**Calculated values of maximum atomic spin moment and gap between filled and empty levels for oxygen vacancies**

We report the maximum atomic spin moment and gap between filled and empty levels of 8 oxygen vacancies. Each value was calculated with PBE, as implemented in GPAW 26.7.0.

```
crystal    crystal structure                                      defect  max. spin moment of an atom (μB)  gap between filled and empty levels (eV)
Hf2VAlO8                 I-4   O vacancy (next to 1 V), cell of 23 atoms                              1.21                                       0.0
NaTiSi2O6               C2/c   O vacancy (site 2 of 3), cell of 39 atoms                              0.81                                       0.3
ZrHf2MoO8               Amm2   O vacancy (site 3 of 6), cell of 23 atoms                              1.63                                       1.0
CrAuO2                  R-3m                 O vacancy, cell of 27 atoms                              2.72                                       0.8
BiFeO3                   R3c                 O vacancy, cell of 29 atoms                              3.70                                       0.1
AlFeBi2O6                 R3   O vacancy (3-fold site), cell of 29 atoms                              3.73                                       0.0
Nb2O5                   C2/c  O vacancy (next to 2 Nb), cell of 27 atoms                              0.37                                       0.0
CrBiO3                   R32   O vacancy (2-fold site), cell of 29 atoms                              2.72                                       0.2
```

In this table, the maximum atomic spin moment and the gap between filled and empty levels vary largely independently of each other.